## Crystals of space group P-3m1: c-axis product of resistivity and mean free path, basal-plane Drude plasma energy, transverse speed of sound and Poisson's ratio

The table lists c-axis product of resistivity and mean free path, basal-plane Drude plasma energy, transverse speed of sound and Poisson's ratio for 9 crystals of space group P-3m1, all calculated with PBEsol in the unnamed code.

```
crystal  c-axis product of resistivity and mean free path (×10⁻¹⁶ Ω m²)  basal-plane Drude plasma energy (eV)  transverse speed of sound (km/s)  Poisson's ratio
Hf2CO                                                            12.124                                 2.933                               3.1            0.255
Lu3Sb2S                                                          46.348                                 3.967                               2.2            0.248
TaNbN2                                                           17.239                                 4.805                               4.2            0.247
Hf2TaC3                                                          13.274                                 5.191                               4.0            0.196
Ta2VC3                                                            9.030                                 5.531                               4.2            0.229
Nb2VC3                                                            8.761                                 5.616                               5.3            0.231
HfTa2C3                                                          10.897                                 6.265                               4.0            0.208
Pd3Si2                                                            8.508                                 6.763                               2.0            0.408
PdPtSn2                                                          18.258                                 7.932                               1.9            0.364
```

Looking down the Poisson's ratio column, the values run from 0.196 for Hf2TaC3 to 0.408 for Pd3Si2. Crystals with a higher transverse speed of sound tend to have a lower Poisson's ratio, though not in every case. An exception is Nb2VC3 against Hf2TaC3. Its transverse speed of sound is higher (5.3 km/s against 4.0 km/s), yet its Poisson's ratio is higher (0.231 against 0.196). Averaged over the 5 crystals that contain carbon, the Poisson's ratio is 0.224. The remaining crystals average 0.317.